**Maximum shift of a host atom and defect formation energy of zinc interstitials**

Using UPET, the maximum shift of a host atom and defect formation energy of the 11 zinc interstitials collected in this table were computed with PET-OMat-S.

\begin{tabular}{lrrrr}
\hline
crystal & crystal structure & defect & max. shift of a host atom (Å) & defect formation energy (eV) \\
\hline
MgZnO2 & Cm & Zn interstitial, cell of 37 atoms & 0.885 & 4.20 \\
ZnSe & zinc blende & Zn interstitial, cell of 33 atoms & 0.100 & 4.04 \\
ZnO & zinc blende & Zn interstitial, cell of 33 atoms & 0.217 & 3.70 \\
ScZnInO4 & R3m & Zn interstitial, cell of 29 atoms & 1.244 & 3.04 \\
MgZn2CdO4 & Cm & Zn interstitial, cell of 33 atoms & 1.126 & 2.65 \\
Zn2SeS & P3m1 & Zn interstitial, cell of 37 atoms & 0.129 & 2.56 \\
In2CdO4 & spinel & Zn interstitial, cell of 29 atoms & 1.529 & 2.37 \\
CdZnS2 & P3m1 & Zn interstitial, cell of 37 atoms & 0.812 & 2.07 \\
MgZnCd2S2O2 & Amm2 & Zn interstitial, cell of 33 atoms & 1.643 & 1.82 \\
Zn2Cd4Se3S3 & P3m1 & Zn interstitial, cell of 37 atoms & 0.107 & 1.74 \\
ZnCdSe2 & P3m1 & Zn interstitial, cell of 33 atoms & 0.151 & 1.71 \\
\hline
\end{tabular}

Within this set, the maximum shift of a host atom does not follow the defect formation energy in any obvious way. Across the table, the defect formation energy ranges from 1.71 eV for the Zn interstitial in ZnCdSe2 to 4.20 eV for the Zn interstitial in MgZnO2.

All defects are treated as neutral. Their energies are given for atoms exchanged with the pure elements.